### Computed mean nearest-neighbour distance and elastic constant C13 across crystals that contain bismuth

Here we compare mean nearest-neighbour distance and elastic constant C13 for 8 crystals that contain bismuth. The values come from calculations with PBEsol, run in VASP.

| crystal | mean nearest-neighbour distance (Å) | C13 (GPa) |
|---|---|---|
| CsBi (P4/mmm) | 3.528 | 12.1 |
| BaCaLi2Bi2 (P-3m1) | 3.035 | 16.7 |
| BaPbBi2 (P4/mmm) | 3.558 | 34.4 |
| LuBi2BrO4 (P4/mmm) | 2.389 | 35.0 |
| AgBiPI (R3m) | 2.796 | 45.2 |
| NaSn2BiO6 (R3) | 2.117 | 73.9 |
| Sc2AlBiO6 (R3) | 2.005 | 96.1 |
| BiVO4 (P4/nbm) | 1.854 | 112.4 |

Look at elastic constant C13 and mean nearest-neighbour distance side by side. A higher elastic constant C13 usually comes with a smaller mean nearest-neighbour distance. BaPbBi2 goes against this. Its elastic constant C13 is higher than that of CsBi, 34.4 GPa against 12.1 GPa. Yet its mean nearest-neighbour distance is larger: 3.558 Å against 3.528 Å. Compare BaPbBi2 with LuBi2BrO4. Their elastic constant C13 values, 34.4 GPa and 35.0 GPa, nearly match. Their mean nearest-neighbour distance values, 3.558 Å and 2.389 Å, clearly do not.

Not all of these crystals may be possible to make. The calculations do not settle this, and some exist only on paper.